Calculated density, formation energy and volume per atom for crystals that contain bismuth

The table lists the density, formation energy and volume per atom of 9 crystals that contain bismuth, calculated with LDA in CP2K 2026.2.

| crystal | density (g/cm³) | formation energy (eV/atom) | volume per atom (Å³) |
|---|---|---|---|
| V3Bi2 (R-3m) | 10.4 | 0.1550 | 18.2 |
| V3BiSb (R-3m) | 9.2 | 0.0245 | 17.5 |
| BiSe (P2_1/c) | 8.2 | -0.1313 | 29.1 |
| Ge2Bi2Te5 (R3m) | 7.3 | -0.1161 | 30.3 |
| Bi2Sb2Te3Se3 (Cm) | 7.3 | -0.1456 | 29.1 |
| BiSbSe3 (Cm) | 7.2 | -0.2164 | 26.2 |
| BiSb3Te6 (R3m) | 7.0 | -0.1396 | 31.8 |
| GaInBiAs (Pmm2) | 6.7 | -0.0691 | 29.0 |
| Sc2InBiTe6 (Pm) | 6.6 | -0.7359 | 29.9 |

On the whole, the density is higher where the formation energy is higher. GaInBiAs goes against this tendency. Its formation energy is higher than that of Bi2Sb2Te3Se3 (-0.0691 eV/atom against -0.1456 eV/atom), yet its density, 6.7 g/cm³, is lower than the 7.3 g/cm³ of Bi2Sb2Te3Se3. Grouping the crystals helps here: the 4 that contain tellurium have a mean formation energy of -0.2843 eV/atom, the rest a mean of -0.0475 eV/atom. At the top of the range of formation energy is V3Bi2 with 0.1550 eV/atom. At the bottom is Sc2InBiTe6 with -0.7359 eV/atom.